The table below gives the maximum atomic spin moment and distance to the site's neighbours of 7 point defects in crystals that contain antimony, calculated with PBE in Quantum ESPRESSO.

```
crystal    crystal structure                      defect  max. spin moment of an atom (μB)  mean distance to neighbours (Å)
Cs2BiSbO4                 C2                     12.5% N                             0.329                             2.02
In5Sb4As               I-4m2                      20% Ti                             0.752                             2.73
SrFe4Sb12               Im-3                      25% Ru                             0.796                             2.64
TiFeSb          half-Heusler  Zr-doped, cell of 24 atoms                             1.417                             2.64
MnCrSb2                P-3m1                       25% V                             3.214                             2.78
Mn2BiSb                P-6m2                      25% Pb                             3.446                             2.83
CaMn2Sb2               P-3m1  Bi-doped, cell of 30 atoms                             3.872                             2.80
```

The distance to the site's neighbours and the maximum atomic spin moment tend to rise together: crystals with a larger distance to the site's neighbours mostly show a larger maximum atomic spin moment. An exception can be seen in In5Sb4As with 20% Ti, whose distance to the site's neighbours (2.73 Å) is larger than that of Zr-doped TiFeSb (2.64 Å), while its maximum atomic spin moment (0.752 μB) is smaller than that of Zr-doped TiFeSb (1.417 μB). Taking separately the 3 crystals that contain manganese, I find a mean distance to the site's neighbours of 2.80 Å, compared with 2.51 Å for the other crystals.